For 7 crystals of space group I4/mmm, the minimum optical phonon frequency, maximum zone-centre phonon frequency without LO shift, minimum direct gap and density were calculated with PBEsol, using VASP. The results are collected in the following table.

| crystal | min. optical phonon at Γ (cm⁻¹) | max. phonon at Γ, no LO shift (cm⁻¹) | minimum direct gap (eV) | density (g/cm³) |
|---|---|---|---|---|
| Ca2ZrO4 | -138.8 | 644 | 3.33 | 3.9 |
| Sr2TiO4 | 114.1 | 557 | 2.12 | 5.1 |
| YSc2GaN4 | -150.4 | 518 | 0.42 | 5.4 |
| Sr4P2O | 49.6 | 380 | 1.16 | 3.9 |
| Li5BrCl4 | 62.5 | 369 | 5.91 | 2.5 |
| Sr4Bi2O | -51.6 | 283 | 0.95 | 6.0 |
| BaSe2 | 49.4 | 272 | 1.01 | 5.1 |

Among the crystals of the table, Sr4Bi2O had the highest density, at 6.0 g/cm³, and Li5BrCl4 the lowest, at 2.5 g/cm³. Crystals with a higher density tended to have a smaller minimum direct gap. An exception was found in Sr2TiO4 and Sr4P2O. Although the density was higher for Sr2TiO4 (5.1 g/cm³) than for Sr4P2O (3.9 g/cm³), the minimum direct gap of Sr2TiO4 was larger: 2.12 eV against 1.16 eV. Some frequencies in the table carried a minus sign. These denoted imaginary modes, which indicated that the structure could not remain stable in this form.